### Computed values for crystals of space group R-3m: volume per atom, density and formation energy

Using UPET 0.3.1 with PET-OMat-S, the volume per atom, density and formation energy were calculated for 9 crystals of space group R-3m, and the results are gathered in the table. The mean atomic mass is included for reference. It follows from the formula and is not an outcome of the calculations.

| crystal | volume per atom (Å³) | density (g/cm³) | formation energy (eV/atom) | mean atomic mass (u) |
|---|---|---|---|---|
| Zr3Hf3N8 | 13.485 | 8.1 | −1.6746 | 66 |
| Sc5In2N7 | 11.948 | 5.5 | −1.3203 | 39 |
| Rb4Au7Sn2 | 31.830 | 7.9 | −0.3745 | 151 |
| Ni3Cu3Sn2 | 13.613 | 9.2 | −0.0635 | 76 |
| Sn4P3 | 24.321 | 5.5 | −0.0533 | 81 |
| GdY | 32.620 | 6.3 | 0.0227 | 123 |
| Ge3Sn3N8 | 11.921 | 6.8 | 0.1640 | 49 |
| AlGa3H12 | 12.471 | 2.1 | 0.1650 | 16 |
| TiW | 16.622 | 11.6 | 0.2709 | 116 |

At one end of the range sits GdY, with a volume per atom of 32.620 Å³. At the other end is Ge3Sn3N8, with 11.921 Å³. Broadly, crystals with a higher mean atomic mass also tend to have a larger volume per atom. Not every crystal follows this pattern. Compare Ge3Sn3N8 and AlGa3H12, whose mean atomic mass values are 49 u and 16 u, respectively. Although the mean atomic mass of Ge3Sn3N8 is higher, its volume per atom (11.921 Å³) is smaller than that of AlGa3H12 (12.471 Å³).